Calculated band gap and mean nearest-neighbour distance of sheets that contain lead

Calculated values of band gap and mean nearest-neighbour distance are reported here for 12 sheets that contain lead. All calculations used PBE+D3(BJ) as implemented in GPAW.

\begin{tabular}{lrrr}
\hline
crystal & form & band gap (eV) & mean nearest-neighbour distance (Å) \\
\hline
Al2GePbI2 & single layer & 0.00 & 2.8339 \\
PbI2 & parallel, I over a deeper I & 2.43 & 3.2407 \\
SnPb3O4 & 2 layers & 1.63 & 2.2045 \\
ZnPbTe2 & 3 layers & 0.68 & 2.7587 \\
ZrPbS2F2 & single layer & 1.99 & 2.4232 \\
Tl2GePbTe2 & single layer & 0.00 & 2.8110 \\
TaPbPCl & 2 layers & 0.00 & 2.5402 \\
CdPbI4 & 2 layers & 2.16 & 3.0599 \\
SnPbI6 & single layer & 0.77 & 2.9444 \\
ZnPbTeSe & single layer & 1.24 & 2.6937 \\
GePbSe2S2 & single layer & 0.00 & 2.5202 \\
ZnPbSe2 & 4 layers & 0.67 & 2.5918 \\
\hline
\end{tabular}

The mean nearest-neighbour distance ranges from 2.2045 Å for SnPb3O4 to 3.2407 Å for PbI2. Mean nearest-neighbour distance and band gap show no consistent connection in these data.